### Calculated ionisation energy, electron affinity and minimum direct gap of films that contain cadmium

Calculations with PBE+D3 in CP2K 2026.2 supply the ionisation energy, electron affinity and minimum direct gap of 15 films that contain cadmium, and these values make up the table below. The geometries were not optimized anew: they had been relaxed beforehand with PBEsol.

```
crystal	crystal structure	film	ionisation energy (eV)	electron affinity (eV)	minimum direct gap (eV)
Zn3Cd2Te2S3(11-20)	R3m	6.1 Å	5.57	3.66	1.9
Cd2SnO4(010)	Pbam	5.0 Å	5.67	4.73	0.9
CdO(11-20)	wurtzite	7.3 Å	5.93	5.16	0.8
Cd2TeSe(11-20)	R3m	8.9 Å	5.45	4.02	1.4
CdSO4(100)	Pmn2_1	13.0 Å	7.67	4.65	3.4
Cd2Ge2As3N(110)	–	8 Å, N at the surface	4.81	4.25	0.7
AlInCdO4(11-20)	R3m	8.3 Å	5.94	4.68	1.3
Cd2Ge2As3P(110)	–	8 Å, P at the surface	5.03	4.33	0.9
CdAs(010)	Pbca	11.7 Å	4.50	4.00	0.6
CdHgTeSe(11-20)	R3m	6.7 Å	5.13	3.99	1.1
CdSnO3(0001)	R-3	20.0 Å	6.50	5.11	1.4
Zn2Cd2TeSe3(010)	Cm	4.2 Å	5.82	3.36	2.5
Cd2As2O7(110)	C2/m	10.9 Å	7.30	5.33	2.2
Cd2Ge2BiAs3(110)	–	8 Å, Bi at the surface	4.29	3.91	0.7
CdGeAs2(110)	–	8 Å, As at the surface	4.81	4.20	0.8
```

A general tendency may be observed here: the larger the minimum direct gap, the higher, as a rule, the ionisation energy. The tendency does not hold in every case. Compare Cd2TeSe(11-20) and CdO(11-20): the former has the larger minimum direct gap (1.4 eV against 0.8 eV), but its ionisation energy is lower (5.45 eV against 5.93 eV).